Crystals of space group P4/mmm: Debye temperature and Young's modulus

The table lists Debye temperature and Young's modulus for 12 crystals of space group P4/mmm. All values were calculated with PET-OMAD-S in UPET.

<table>
<tr><th>crystal</th><th>elastic Debye temperature (K)</th><th>Young's modulus (GPa)</th></tr>
<tr><td>LaAgPb5</td><td>88</td><td>19</td></tr>
<tr><td>CsPbICl2</td><td>119</td><td>18</td></tr>
<tr><td>LaPd2Pb</td><td>140</td><td>40</td></tr>
<tr><td>Ta5W4Mo</td><td>241</td><td>161</td></tr>
<tr><td>CdCu2Ag</td><td>265</td><td>100</td></tr>
<tr><td>TiZnIr2</td><td>305</td><td>194</td></tr>
<tr><td>Sc2ZnGa</td><td>373</td><td>114</td></tr>
<tr><td>KNaH2</td><td>374</td><td>31</td></tr>
<tr><td>WMo3</td><td>377</td><td>267</td></tr>
<tr><td>Ti2AlRu</td><td>386</td><td>136</td></tr>
<tr><td>Sc2SeS</td><td>412</td><td>125</td></tr>
<tr><td>ScHfN2</td><td>638</td><td>420</td></tr>
</table>

The Young's modulus of ScHfN2 is 420 GPa, the highest here. The Young's modulus of CsPbICl2 is 18 GPa, the lowest here. Debye temperature and Young's modulus tend to rise together. Where the Debye temperature is higher, the Young's modulus is mostly higher. An example that breaks the trend is KNaH2, whose Debye temperature of 374 K is higher than the 241 K of Ta5W4Mo, but whose Young's modulus of 31 GPa is lower than the 161 GPa of Ta5W4Mo. A further case runs against the trend. Sc2SeS has a higher Debye temperature than TiZnIr2 (412 K and 305 K). Even so, the Young's modulus of Sc2SeS is lower than that of TiZnIr2 (125 GPa and 194 GPa). Similar Debye temperature does not mean similar Young's modulus here. KNaH2 and WMo3 have 374 K and 377 K, but 31 GPa and 267 GPa.